Crystals that contain zinc, calculated band gap and shear modulus

The table lists the band gap and shear modulus of 7 crystals that contain zinc, calculated with PBEsol+D3(BJ) in SIESTA 5.4.2.

| crystal | band gap (eV) | shear modulus (GPa) |
|---|---|---|
| MgZnSe2 (P6_3mc) | 1.833 | 17 |
| Ca2ZnN2 (I4/mmm) | 0.518 | 49 |
| MgZnO2 (P-4m2) | 2.010 | 32 |
| Mg3ZnO4 (P-43m) | 2.679 | 40 |
| Zn4Te3Se (P-43m) | 1.246 | 22 |
| MgZn3O4 (P-43m) | 1.408 | 23 |
| ZnTe (wurtzite) | 1.482 | 20 |

There is no clear relation between the shear modulus and the band gap of these crystals. Ca2ZnN2 has the highest shear modulus in the table, 49 GPa, and MgZnSe2 the lowest, 17 GPa.